**Young's modulus, band gap and Debye temperature of crystals that contain selenium: calculated values**

The table lists 9 crystals that contain selenium together with their Young's modulus, band gap and Debye temperature. All values were calculated with PBE in the unnamed plane-wave code.

\begin{tabular}{lrrrr}
\hline
crystal & structure & Young's modulus (GPa) & band gap (eV) & elastic Debye temperature (K) \\
\hline
ZnBe3Se3S & R3m & 115 & 2.643 & 419.4 \\
ZnCd3SeS3 & Amm2 & 52 & 1.013 & 229.9 \\
ZnCd3Se3S & R3m & 48 & 0.702 & 208.0 \\
CdSn2Te2Se & P3m1 & 43 & 0.000 & 172.4 \\
MgMnSe2 & P-4m2 & 41 & 2.035 & 224.4 \\
Cd2Hg3Te3Se2 & Cm & 36 & 0.000 & 146.6 \\
MgHgTeSe & P3m1 & 36 & 0.251 & 162.6 \\
In8TeSeS6 & Cm & 31 & 1.235 & 178.6 \\
Sn2PbTe2Se & P3m1 & 30 & 0.219 & 135.0 \\
\hline
\end{tabular}

The Young's modulus and the Debye temperature go roughly hand in hand here. A higher Young's modulus generally comes with a higher Debye temperature. An exception to the trend: Cd2Hg3Te3Se2 has a higher Young's modulus than In8TeSeS6 (36 GPa against 31 GPa), but a lower Debye temperature (146.6 K against 178.6 K).